# Boron-doped crystals and their calculated change in volume per atom and maximum gap near the Fermi level

The table below lists the change in volume per atom and maximum gap near the Fermi level of 11 boron-doped crystals, calculated with PBE in VASP.

| crystal | crystal structure | defect | change in volume (%) | max. gap near the Fermi level (eV) |
|---|---|---|---|---|
| Si5SnC6 | Cm | B-doped, cell of 24 atoms | 1.6 | 1.804 |
| Si5GeC6 | P3m1 | B-doped, cell of 48 atoms | 0.8 | 1.301 |
| Si2C3 | I-4m2 | B-doped, cell of 50 atoms | 0.8 | 1.094 |
| LiC | Immm | B-doped, −1.5% biaxial strain in the (100) plane, cell of 32 atoms | 0.4 | 1.756 |
| ZnBeO2 | P3m1 | B-doped, cell of 36 atoms | 0.4 | 1.922 |
| SiC | zinc blende | B-doped, cell of 54 atoms | -1.2 | 1.339 |
| Mg2SiSnN4 | I-4 | B-doped, cell of 32 atoms | -1.8 | 1.789 |
| Si3N4 | I-43d | B-doped, cell of 28 atoms | -2.5 | 3.657 |
| SiGe | zinc blende | B-doped, cell of 32 atoms | -2.7 | 0.554 |
| SiGeN2O | Cm | B-doped, cell of 30 atoms | -2.9 | 3.143 |
| Cr2SiO4 | Fddd | B-doped, cell of 28 atoms | -5.6 | 0.599 |

Comparing the maximum gap near the Fermi level with the change in volume per atom across the table, no consistent relation emerges. B-doped Si5SnC6 and B-doped Mg2SiSnN4 are practically equal in maximum gap near the Fermi level (1.804 eV, 1.789 eV) yet differ clearly in change in volume per atom (1.6 %, -1.8 %).